**Electron affinity and minimum direct gap for a set of films with (001) faces**

The table below lists electron affinity and minimum direct gap for 7 films with (001) faces. All values were calculated with PBE in VASP. The geometries used here come from earlier relaxations with r2SCAN.

| crystal | crystal structure | film | electron affinity (eV) | minimum direct gap (eV) |
|---|---|---|---|---|
| ZrHfO4(001) | P-42_1m | 19.3 Å | 2.035 | 3.51 |
| YSc4N5(001) | I4/m | 9.1 Å | 3.184 | 0.17 |
| Sc2TaNbO8(001) | Immm | 10.3 Å | 4.937 | 2.03 |
| HfO2(001) | Pbca | 10.1 Å | 3.503 | 3.76 |
| InI(001) | Cmcm | 11.7 Å | 3.499 | 1.78 |
| Si(001) | diamond | 4.1 Å, H-capped | 3.371 | 2.55 |
| LuVO4(001) | I4_1/a | 8.2 Å | 4.816 | 2.57 |

The minimum direct gap is largest for HfO2(001) (3.76 eV) and smallest for YSc4N5(001) (0.17 eV). Across these crystals, the minimum direct gap gives little guide to the electron affinity.